# Crystals that contain yttrium: band gap and mean nearest-neighbour distance

Here are band gap and mean nearest-neighbour distance for 17 crystals that contain yttrium. None of these are measured. They were calculated with PBE in the unnamed plane-wave code.

```
crystal             band gap (eV)  mean nearest-neighbour distance (Å)
LuYAl2O6 (P4/mmm)           2.961                                 2.00
Y2TiNiO6 (P2_1/c)           1.220                                 2.04
LaY4N5 (R-3m)               0.208                                 2.48
LaY3Al4O12 (Im-3m)          3.006                                 2.02
YScTa2O8 (C2)               3.837                                 1.96
Y5Si3C (P6_3/mcm)           0.000                                 2.77
CaY6Ag (P-6m2)              0.000                                 3.48
Lu2YAlN4 (R3m)              0.258                                 2.30
Y2Sc3GaN6 (C2/m)            0.483                                 2.25
LaY (R3m)                   0.000                                 3.60
Y2BiSb (P4/mmm)             0.000                                 3.13
Y2HfNbO7 (Cm)               0.000                                 2.08
LuYIn2 (Heusler)            0.000                                 3.23
Y2Al2SiGe (C2/m)            0.000                                 2.77
LaY4P5 (R-3m)               0.000                                 2.86
YPt2SnP (P4/nmm)            0.000                                 2.66
YTiO3 (Pnma)                0.000                                 2.08
```

LaY has the largest mean nearest-neighbour distance, at 3.60 Å. YScTa2O8 has the smallest, at 1.96 Å. Compare band gap and mean nearest-neighbour distance. In most cases, the crystal with the larger band gap has the smaller mean nearest-neighbour distance. Compare LaY4N5 with Y2HfNbO7. LaY4N5 has the larger band gap: 0.208 eV against 0.000 eV. Its mean nearest-neighbour distance is larger, though: 2.48 Å against 2.08 Å. Keep in mind that PBE usually gives band gaps smaller than the measured values.